# The formation energy, bulk modulus and isotopically pure lattice thermal conductivity at 300 K of crystals of two elements

This table collects 13 crystals of two elements together with their formation energy, bulk modulus and isotopically pure lattice thermal conductivity at 300 K. The values come from calculations with rev-vdW-DF2, run in VASP.

```
crystal            formation energy (eV/atom)  bulk modulus (GPa)  lattice thermal conductivity at 300 K, single isotopes (W/(m K))
BN (zinc blende)                       -1.373                 378                                                           1789.98
BN (wurtzite)                          -1.354                 378                                                           1254.47
SbP5 (Cm)                               0.072                  32                                                              8.07
ZrS2 (CdI2 type)                       -1.711                  38                                                             12.28
SnSe2 (CdI2 type)                      -0.341                  32                                                              4.95
WS2 (P6_3/mmc)                         -0.969                  60                                                            175.16
AsP5 (Cm)                               0.032                  33                                                             14.06
InSe (R3m)                             -0.483                  26                                                              6.87
HfS2 (CdI2 type)                       -1.730                  39                                                             12.53
BN (R3m)                               -1.368                 140                                                            295.83
MoTe2 (P6_3/mmc)                       -0.256                  40                                                             16.93
BN (P6_3/mmc)                          -1.365                 138                                                            279.05
PdO2 (CdI2 type)                       -0.523                  74                                                            226.34
```

The isotopically pure lattice thermal conductivity at 300 K runs from 4.95 W/(m K) for SnSe2 up to 1789.98 W/(m K) for BN (zinc blende). As a general tendency, the isotopically pure lattice thermal conductivity at 300 K is higher where the bulk modulus is higher. The trend is not followed by ZrS2 and AsP5. The bulk modulus of ZrS2 is higher (38 GPa, against 33 GPa for AsP5), while the isotopically pure lattice thermal conductivity at 300 K of ZrS2, at 12.28 W/(m K), is lower than the 14.06 W/(m K) of AsP5. Averaged over the 4 crystals that contain boron, the isotopically pure lattice thermal conductivity at 300 K is 904.83 W/(m K). Over all the others, it is 53.02 W/(m K).